Density of states near the Fermi level and volume per atom results for crystals of space group P4/mmm

This record gives calculated density of states near the Fermi level and volume per atom for 13 crystals of space group P4/mmm. The calculations were run in VASP with PBEsol.

```
crystal     DOS within 0.2 eV of the Fermi level (states/eV per atom)  volume per atom (Å³)
Ca2TiNbO6                                                       0.195                12.038
Cu5Pt                                                           0.347                12.039
Co2AgW                                                          1.324                12.792
AgRu3                                                           1.283                14.163
AlPt                                                            0.328                14.338
Pt2SeO                                                          0.607                14.968
Ti4CuAg                                                         0.632                15.696
TaGa                                                            0.424                16.085
LiCu4As2P                                                       0.520                18.935
CuSiSb2                                                         0.501                19.473
CoPdSn4                                                         0.433                20.625
Sr2CeWS6                                                        0.473                24.386
Sr2ZrTiSe6                                                      0.266                26.165
```

The volume per atom was largest for Sr2ZrTiSe6 (26.165 Å³) and smallest for Ca2TiNbO6 (12.038 Å³). The density of states near the Fermi level did not follow the volume per atom in any evident way. AgRu3 (14.163 Å³) and AlPt (14.338 Å³) were nearly equal in volume per atom. The density of states near the Fermi level, however, was 1.283 states/eV per atom for AgRu3 and 0.328 states/eV per atom for AlPt. Averaged over the 3 crystals that contain platinum, the volume per atom was 13.782 Å³. For the rest it was 18.036 Å³.